The table lists the maximum atomic spin moments of 8 crystals of three elements, calculated with rev-vdW-DF2 in VASP. Structures: relaxed with PBEsol before these calculations. The mean atomic mass is not a calculated result. It follows from the formula.

| crystal | mean atomic mass (u) | max. spin moment of an atom (μB) |
|---|---|---|
| FeRhGe (P-62m) | 77.1 | 2.66 |
| Fe5B2P (I4/mcm) | 41.5 | 1.72 |
| Fe3Co5Pt8 (Amm2) | 126.4 | 2.86 |
| Al2CoCu (P4/mmm) | 44.1 | 0.00 |
| CrAuO2 (C2/m) | 70.2 | 2.68 |
| TiAlO3 (R3c) | 24.6 | 0.88 |
| TiCr4C5 (R-3m) | 31.6 | 1.35 |
| FeCoNi2 (Pmmm) | 58.0 | 2.29 |

In most cases, the mean atomic mass is higher where the maximum atomic spin moment is larger. One case against the trend: for TiCr4C5 the maximum atomic spin moment is 1.35 μB and the mean atomic mass is 31.6 u, for Al2CoCu the maximum atomic spin moment is 0.00 μB and the mean atomic mass is 44.1 u. The larger maximum atomic spin moment here comes with the lower mean atomic mass. Mean maximum atomic spin moment: 2.38 μB for the 4 crystals that contain iron, 1.23 μB for the rest. Al2CoCu sits at the bottom in maximum atomic spin moment with 0.00 μB. Fe3Co5Pt8 sits at the top with 2.86 μB.